Crystals that contain germanium compared by Young's modulus and elastic constant C11

Below are Young's modulus and elastic constant C11 for 9 crystals that contain germanium. All values come from PBE calculations run in the unnamed plane-wave code.

| crystal | structure | Young's modulus (GPa) | C11 (GPa) |
|---|---|---|---|
| Si5GeC6 | P3m1 | 414.3 | 466 |
| TiGeO3 | cubic perovskite | 215.4 | 307 |
| GeSnC2 | R3m | 251.7 | 292 |
| GeO2 | rutile | 306.9 | 258 |
| Si9Ge | I-4m2 | 148.1 | 175 |
| Si14GePb | P-42m | 132.3 | 133 |
| Si4Ge5Pb | I-4m2 | 99.9 | 121 |
| Si2Ge2PbC | P3m1 | 43.4 | 119 |
| GeSn | zinc blende | 71.5 | 73 |

A higher Young's modulus tends to come with a higher elastic constant C11. GeO2 and TiGeO3 go against this. GeO2 has the higher Young's modulus (306.9 GPa against 215.4 GPa), yet its elastic constant C11, 258 GPa, is lower than that of TiGeO3, 307 GPa. A mean Young's modulus of 91.9 GPa holds for the 3 crystals that contain lead. The rest average 234.7 GPa. Si5GeC6 and Si2Ge2PbC mark the two ends of the range in Young's modulus, with 414.3 GPa and 43.4 GPa.